## Table of density, mean nearest-neighbour distance and lattice parameter c for crystals of space group I-42d that contain selenium

Calculations with SevenNet-l3i5 in SevenNet 0.13.0 give the density, mean nearest-neighbour distance and lattice parameter c of the 6 crystals of space group I-42d that contain selenium shown in the table. Note on the columns: the mean atomic mass is obtained from the formula, not from the calculations.

```
crystal  density (g/cm³)  mean nearest-neighbour distance (Å)  mean atomic mass (u)  c (Å)
AlAgSe2              4.8                               2.4897                    73  11.07
AlAuSe2              6.3                               2.5010                    95  11.27
GaAgSe2              5.4                               2.5159                    84  11.20
LiInSe2              4.3                               2.5941                    70  11.90
AlCuSe2              4.6                               2.4307                    62  11.15
InAgSe2              5.4                               2.6542                    95  12.04
```

The mean nearest-neighbour distance is largest for InAgSe2 and smallest for AlCuSe2, at 2.6542 Å and 2.4307 Å respectively. As a rule, though not without exception, a crystal with a larger mean nearest-neighbour distance also has a larger lattice parameter c. Compare AlAgSe2 and AlCuSe2: the mean nearest-neighbour distance is 2.4897 Å for AlAgSe2 and 2.4307 Å for AlCuSe2, so AlAgSe2 has the larger mean nearest-neighbour distance. Its lattice parameter c, however, is smaller: 11.07 Å against 11.15 Å. The series AlCuSe2 2.4307 Å, AlAgSe2 2.4897 Å, AlAuSe2 2.5010 Å varies only one element down a group of the periodic table. The mean nearest-neighbour distance rises at every step.